### Density and effective electron mass of crystals of space group Pm

Calculations with r2SCAN in VASP yielded the density and effective electron mass of 10 crystals of space group Pm, which are listed below.

\begin{tabular}{lrr}
\hline
crystal & density (g/cm³) & electron mass (mₑ) \\
\hline
AlGa2SbAs2 & 4.889 & 0.07 \\
MgZn3Cd4Te5Se3 & 5.359 & 0.12 \\
ScGe4Bi3Te10 & 6.320 & 0.17 \\
MgZnCd2O4 & 5.622 & 0.19 \\
Mg3Zn3TeSe3S2 & 3.982 & 0.19 \\
HfGeSn4N8 & 6.239 & 0.19 \\
Mg2BeCd2HgS6 & 4.160 & 0.23 \\
SiGe4SnN8 & 5.124 & 0.27 \\
Si3Ge2CN8 & 4.070 & 0.49 \\
WPbO5 & 8.073 & 0.54 \\
\hline
\end{tabular}

Of all entries, WPbO5 shows the highest density, 8.073 g/cm³, and Mg3Zn3TeSe3S2 the lowest, 3.982 g/cm³. Within this set, the effective electron mass does not vary in any consistent way with the density.